Change in volume per atom and maximum gap near the Fermi level of point defects in crystals that contain tin

VASP calculations at the r2SCAN+rVV10 level supplied the change in volume per atom and maximum gap near the Fermi level of the 18 point defects in crystals that contain tin collected here.

| crystal | crystal structure | defect | change in volume (%) | max. gap near the Fermi level (eV) |
|---|---|---|---|---|
| SnCl2 | Pnma | 12.5% Bi | 3.45 | 1.469 |
| SnS2 | CdI2 type | Pd-doped, cell of 27 atoms | -1.50 | 1.363 |
| SnPS3 | R-3 | Tl-doped, cell of 30 atoms | -0.15 | 1.317 |
| GeSnC2 | P3m1 | 25% Sb | 4.49 | 0.841 |
| GeSnSeS | Pm | 12.5% Bi | 1.27 | 0.773 |
| SnSeS | P3m1 | Al-doped, cell of 24 atoms | -4.38 | 0.720 |
| SnO | Pmn2_1 | 25% Bi | -4.50 | 0.597 |
| Ge3SnTeSe3 | Pm | 8.33% Sb | -0.02 | 0.532 |
| Ge4SnTe4S | R3m | I-doped, cell of 30 atoms | 0.65 | 0.521 |
| Si3Ge4Sn | P-43m | Ga-doped, cell of 32 atoms | -1.50 | 0.520 |
| Sn2Sb2Te4S | P-3m1 | Hg-doped, cell of 36 atoms | -0.67 | 0.473 |
| GeSnSe2 | Pmn2_1 | 12.5% Al | -2.34 | 0.436 |
| SnSb2Te2Se2 | R3m | As-doped, cell of 28 atoms | -2.68 | 0.435 |
| SnBiSbSe4 | R3m | As-doped, cell of 28 atoms | -1.56 | 0.303 |
| SnSe2 | CdI2 type | Mo-doped, cell of 27 atoms | -1.59 | 0.282 |
| SnSb2Te4 | R-3m | Ga-doped, cell of 28 atoms | -2.44 | 0.267 |
| ZrSnS4 | P2/m | Se-doped, cell of 24 atoms | 0.92 | 0.245 |
| ScAuSn | half-Heusler | 25% Y | 2.82 | 0.210 |

The largest maximum gap near the Fermi level in the table belongs to SnCl2 with 12.5% Bi, at 1.469 eV, and the smallest maximum gap near the Fermi level to ScAuSn with 25% Y, at 0.210 eV. In this table, change in volume per atom and maximum gap near the Fermi level show no clear relation.